This table collects calculated electron affinity and band gap for 10 films with (11-20) faces that contain arsenic, obtained with LDA in GPAW. Structure relaxation had been done separately with PBE.

| crystal | crystal structure | film | electron affinity (eV) | band gap (eV) |
|---|---|---|---|---|
| In2AsP(11-20) | R3m | 4.3 Å | 3.7 | 1.66 |
| In6BiSb3As2(11-20) | – | 7 Å, As at the surface | 4.6 | 0.33 |
| Cd2AsCl(11-20) | P3m1 | 9.0 Å | 4.8 | 0.65 |
| CdHgAsI(11-20) | R3m | 9.2 Å | 4.5 | 1.07 |
| GaInAsN(11-20) | P3m1 | 5.6 Å | 4.8 | 0.23 |
| AlIn2AsP2(11-20) | P3m1 | 6.2 Å | 4.9 | 0.64 |
| GaInAsP(11-20) | P3m1 | 8.3 Å | 4.2 | 1.25 |
| Ga2In2AsPN2(11-20) | – | 7 Å, P at the surface | 4.6 | 0.21 |
| Ga2SbAs(11-20) | R3m | 10.6 Å | 4.5 | 0.38 |
| AlGaInAs3(11-20) | P3m1 | 8.3 Å | 4.1 | 1.12 |

The values of electron affinity span from 4.9 eV for AlIn2AsP2(11-20) down to 3.7 eV for In2AsP(11-20). The electron affinity tends to fall as the band gap rises across the table. Compared with Ga2In2AsPN2(11-20), AlIn2AsP2(11-20) goes against the tendency. Its band gap is larger (0.64 eV against 0.21 eV), but its electron affinity is larger (4.9 eV against 4.6 eV).